Below you find the minimum direct gaps for 6 crystals of space group I4/mmm that contain oxygen. The numbers are calculated values. We used vdW-DF-cx in SIESTA 5.4.2. The geometry of each crystal was relaxed earlier, using r2SCAN. The mean atomic mass is listed for comparison. It is worked out from the formula alone.

```
crystal     minimum direct gap (eV)  mean atomic mass (u)
Sr2TiO4                        2.17                 41.01
NaAgO                          1.49                 48.95
BaLi2Ta2O7                     2.50                 52.09
KAgO                           1.67                 54.32
RbAgO                          1.48                 69.78
CsAgO                          1.48                 85.59
```

Here is a group series: NaAgO 1.49 eV, KAgO 1.67 eV, RbAgO 1.48 eV, CsAgO 1.48 eV. Only one element is swapped, each time for the next one down. The minimum direct gap shows no steady trend. The mean atomic mass and the minimum direct gap mostly move in opposite directions here. Where the mean atomic mass is higher, the minimum direct gap is usually smaller. The tendency does not always hold. For BaLi2Ta2O7 the mean atomic mass is 52.09 u, for Sr2TiO4 it is 41.01 u. The minimum direct gap of BaLi2Ta2O7 is 2.50 eV, which is larger than the 2.17 eV of Sr2TiO4.